## Crystals that contain gallium: bulk modulus and Young's modulus

Table lists 6 crystals that contain gallium with bulk modulus and Young's modulus, calculated with RPBE+D3 in GPAW.

\begin{tabular}{lrr}
\hline
crystal & bulk modulus (GPa) & Young's modulus (GPa) \\
\hline
GaAs (wurtzite) & 66 & 100 \\
Li2LaGa (Heusler) & 36 & 54 \\
GaP (zinc blende) & 82 & 123 \\
GaAs (zinc blende) & 66 & 101 \\
GaN (zinc blende) & 180 & 238 \\
GaSb (zinc blende) & 48 & 74 \\
\hline
\end{tabular}

The highest Young's modulus belongs to GaN (238 GPa) and the lowest to Li2LaGa (54 GPa). Where the bulk modulus is higher, the Young's modulus is mostly higher too. Replacing one element down its group lowers the Young's modulus each time: GaN 238 GPa, GaP 123 GPa, GaAs (zinc blende) 101 GPa, GaSb 74 GPa.